## Table of volume per atom and effective hole mass: crystals of space group R3m

For 8 crystals of space group R3m, the volume per atom and effective hole mass were calculated with PBE+D3(BJ) using Quantum ESPRESSO 7.5, and the table gives the results.

```
crystal        volume per atom (Å³)  hole mass (mₑ)
In2PBr                        32.02           0.681
InBi3Se3S3                    25.97           0.596
ZnSiN2                        10.49           0.595
GaInS2                        23.57           0.303
InBiTeSe2                     28.27           0.289
Bi2Sb2Te2Se3S                 28.36           0.146
BiSbTeSe2                     28.81           0.123
GaInSe2                       26.58           0.119
```

In this table, the effective hole mass and the volume per atom show no clear relation. At 0.681 mₑ, the effective hole mass of In2PBr is the largest in the set, and at 0.119 mₑ, that of GaInSe2 is the smallest.

InBi3Se3S3 and ZnSiN2 have nearly the same effective hole mass, 0.596 mₑ and 0.595 mₑ, but clearly different volumes per atom: 25.97 Å³ and 10.49 Å³. For the rest of the table the mean effective hole mass is 0.459 mₑ, compared with 0.186 mₑ for the 3 crystals that contain tellurium.

Not all of these crystals are necessarily makeable, and calculations like these cannot tell. Some exist only on paper.